### Results for crystals of space group P6_3/mmc: volume per atom and minimum direct gap

For 9 crystals of space group P6_3/mmc, the volume per atom and minimum direct gap were calculated with PBE+D4 in CP2K 2026.2. The values are collected in the following table.

```
crystal	volume per atom (Å³)	minimum direct gap (eV)
GaAgO2	12.220	1.7
LiGaO2	11.035	2.8
KZnP	24.210	0.9
NaS	21.853	1.2
MgO	11.421	3.1
GaSe	24.573	0.8
InSe	29.690	0.3
GaCuO2	11.191	1.6
SrO	20.798	2.7
```

- The table shows a tendency for the minimum direct gap to be smaller in crystals whose volume per atom is larger.
- One counterexample is SrO, whose volume per atom of 20.798 Å³ is larger than that of GaCuO2 (11.191 Å³). Its minimum direct gap of 2.7 eV is nevertheless larger than the 1.6 eV found for GaCuO2.
- The minimum direct gap of LiGaO2 is 2.8 eV and that of GaCuO2 is 1.6 eV, a clear difference, even though their volume per atom is nearly equal at 11.035 Å³ and 11.191 Å³.